# Reading a table of density, mean nearest-neighbour distance and effective hole mass for crystals of four elements

Here we look at 10 crystals of four elements. For each one, the density, mean nearest-neighbour distance and effective hole mass were computed with SOGGA, using VASP 6.6.1, and the results are collected in the table.

| crystal | density (g/cm³) | mean nearest-neighbour distance (Å) | hole mass (mₑ) |
|---|---|---|---|
| ZnHg2PbTe4 (R3m) | 7.06 | 2.7788 | 0.17 |
| NaGa2AgTe4 (I-4) | 5.18 | 2.6760 | 0.22 |
| NaGa2AgSe4 (I-4) | 4.86 | 2.4779 | 0.32 |
| CaCu2GeSe4 (I-42m) | 5.00 | 2.4405 | 0.73 |
| Al3GaIn2P6 (P3m1) | 3.60 | 2.3858 | 0.32 |
| Ca3ZrHf2N6 (C2/m) | 7.08 | 2.2781 | 0.38 |
| Al4SeC2S (I-4) | 3.21 | 2.0744 | 0.43 |
| Al3GaIn2N6 (P3m1) | 5.29 | 1.9326 | 0.62 |
| LaYV2O8 (I-4) | 5.14 | 1.8369 | 2.11 |
| Zr2SiGeO8 (I-4m2) | 5.04 | 1.7618 | 2.71 |

Of all the crystals listed, Zr2SiGeO8 has the largest effective hole mass and ZnHg2PbTe4 the smallest effective hole mass, with 2.71 mₑ and 0.17 mₑ. As a rough rule, crystals with a larger effective hole mass tend to have a smaller mean nearest-neighbour distance. The trend breaks for CaCu2GeSe4 and Ca3ZrHf2N6: CaCu2GeSe4 has a larger effective hole mass (0.73 mₑ, against 0.38 mₑ for Ca3ZrHf2N6), but the mean nearest-neighbour distance of CaCu2GeSe4 is larger, at 2.4405 Å against 2.2781 Å.